Listed below are 10 films that contain gallium with their ionisation energy, minimum direct gap and electron affinity, each worked out in VASP 6.6.1 with r2SCAN.

| crystal | crystal structure | film | ionisation energy (eV) | minimum direct gap (eV) | electron affinity (eV) |
|---|---|---|---|---|---|
| Al2Ga2GeO8(001) | C2/m | 15.2 Å | 7.0 | 2.13 | 4.88 |
| GaCuS2(110) | I-42d | 11.3 Å | 5.5 | 1.71 | 3.78 |
| Ga2AsN(100) | Pmn2_1 | 7.1 Å | 5.5 | 1.70 | 3.90 |
| GaInSb2(11-20) | R3m | 4.5 Å | 5.0 | 1.56 | 3.78 |
| AlGaAsP(11-20) | P3m1 | 5.9 Å | 5.7 | 1.35 | 4.42 |
| Ga3Sb2As(100) | I-4m2 | 4.2 Å | 5.0 | 1.00 | 4.01 |
| AlGa2Sb3(100) | I-4m2 | 8.8 Å | 4.9 | 0.89 | 3.99 |
| AlGaIn2Sb4(010) | Cm | 6.8 Å | 4.9 | 0.67 | 4.53 |
| MgScGa(110) | half-Heusler | 9.0 Å | 4.0 | 0.30 | 3.72 |
| ScGaN2(10-10) | R-3m | 4.5 Å | 3.0 | 0.25 | 2.82 |

The minimum direct gap and the ionisation energy mostly go up together in this table: a larger minimum direct gap usually comes with a higher ionisation energy. Not every crystal fits, though. GaCuS2(110) has a larger minimum direct gap than AlGaAsP(11-20) (1.71 eV against 1.35 eV), yet a lower ionisation energy (5.5 eV against 5.7 eV). Of all the crystals in the table, Al2Ga2GeO8(001) has the largest minimum direct gap at 2.13 eV, while ScGaN2(10-10) has the smallest minimum direct gap at 0.25 eV.